**Crystals of space group R-3m that contain iridium, volume per atom and density**

The table gives volume per atom and density for 19 crystals of space group R-3m that contain iridium, calculated with PET-OMat-S in UPET. Mean atomic masses come from the formulas, not from the calculations.

```json
[
  {"crystal": "Li4TaIr3O8", "mean atomic mass (u)": 57.09, "volume per atom (Å³)": 10.0, "density (g/cm³)": 9.43},
  {"crystal": "CoIr", "mean atomic mass (u)": 125.58, "volume per atom (Å³)": 12.9, "density (g/cm³)": 16.16},
  {"crystal": "Ni3Ir", "mean atomic mass (u)": 92.07, "volume per atom (Å³)": 12.1, "density (g/cm³)": 12.69},
  {"crystal": "AuIrTe2", "mean atomic mass (u)": 161.10, "volume per atom (Å³)": 27.9, "density (g/cm³)": 9.60},
  {"crystal": "PtIr6", "mean atomic mass (u)": 192.63, "volume per atom (Å³)": 14.7, "density (g/cm³)": 21.81},
  {"crystal": "AuIrS2", "mean atomic mass (u)": 113.33, "volume per atom (Å³)": 19.6, "density (g/cm³)": 9.58},
  {"crystal": "AuIrSe2", "mean atomic mass (u)": 136.78, "volume per atom (Å³)": 23.0, "density (g/cm³)": 9.88},
  {"crystal": "NiPt2IrSi2", "mean atomic mass (u)": 116.21, "volume per atom (Å³)": 15.3, "density (g/cm³)": 12.65},
  {"crystal": "AlIr", "mean atomic mass (u)": 109.60, "volume per atom (Å³)": 14.4, "density (g/cm³)": 12.62},
  {"crystal": "Ir6GeAs", "mean atomic mass (u)": 162.61, "volume per atom (Å³)": 15.3, "density (g/cm³)": 17.69},
  {"crystal": "Ir4SiGe", "mean atomic mass (u)": 144.93, "volume per atom (Å³)": 15.7, "density (g/cm³)": 15.38},
  {"crystal": "Co3IrW2", "mean atomic mass (u)": 122.78, "volume per atom (Å³)": 12.9, "density (g/cm³)": 15.78},
  {"crystal": "Cu3Ir", "mean atomic mass (u)": 95.71, "volume per atom (Å³)": 12.8, "density (g/cm³)": 12.45},
  {"crystal": "IrRu3", "mean atomic mass (u)": 123.86, "volume per atom (Å³)": 14.0, "density (g/cm³)": 14.71},
  {"crystal": "Al2Cu3Ir3", "mean atomic mass (u)": 102.66, "volume per atom (Å³)": 13.9, "density (g/cm³)": 12.29},
  {"crystal": "IrMo", "mean atomic mass (u)": 144.09, "volume per atom (Å³)": 15.0, "density (g/cm³)": 15.91},
  {"crystal": "Co3Ir", "mean atomic mass (u)": 92.25, "volume per atom (Å³)": 12.1, "density (g/cm³)": 12.64},
  {"crystal": "Ta4Fe2IrOs", "mean atomic mass (u)": 152.24, "volume per atom (Å³)": 15.6, "density (g/cm³)": 16.19},
  {"crystal": "FeIr", "mean atomic mass (u)": 124.03, "volume per atom (Å³)": 12.8, "density (g/cm³)": 16.12}
]
```

Crystals with a higher mean atomic mass mostly have a larger volume per atom as well. PtIr6 and AuIrS2 go against this tendency. The mean atomic mass of PtIr6 is 192.63 u and that of AuIrS2 is 113.33 u, but the volume per atom of PtIr6, 14.7 Å³, is smaller than that of AuIrS2, 19.6 Å³. Averaged over the 3 crystals that contain gold, the volume per atom is 23.5 Å³, against 13.7 Å³ for the rest.